## Calculated volume per atom, minimum optical phonon frequency and maximum zone-centre phonon frequency without LO shift, crystals of space group C2/m

For 6 crystals of space group C2/m I ran PBEsol calculations in GPAW 26.7.0. The table gives the resulting volume per atom, minimum optical phonon frequency and maximum zone-centre phonon frequency without LO shift.

| crystal | volume per atom (Å³) | min. optical phonon at Γ (cm⁻¹) | max. phonon at Γ, no LO shift (cm⁻¹) |
|---|---|---|---|
| Si2Ge | 20.99 | 97 | 500 |
| NaLiS2 | 18.29 | 117 | 471 |
| RbK5I6 | 43.71 | 39 | 124 |
| Cs3I2Br | 43.47 | 35 | 74 |
| Li2LuBiS4 | 19.88 | 60 | 281 |
| Ca2BiSbO6 | 13.86 | 33 | 658 |

The maximum zone-centre phonon frequency without LO shift and the volume per atom tend to move in opposite directions here. Compare Si2Ge and NaLiS2. The maximum zone-centre phonon frequency without LO shift of Si2Ge is higher (500 cm⁻¹ against 471 cm⁻¹), but its volume per atom, 20.99 Å³, is larger than that of NaLiS2, 18.29 Å³. RbK5I6 has the largest volume per atom in the table, 43.71 Å³. Ca2BiSbO6 has the smallest, 13.86 Å³.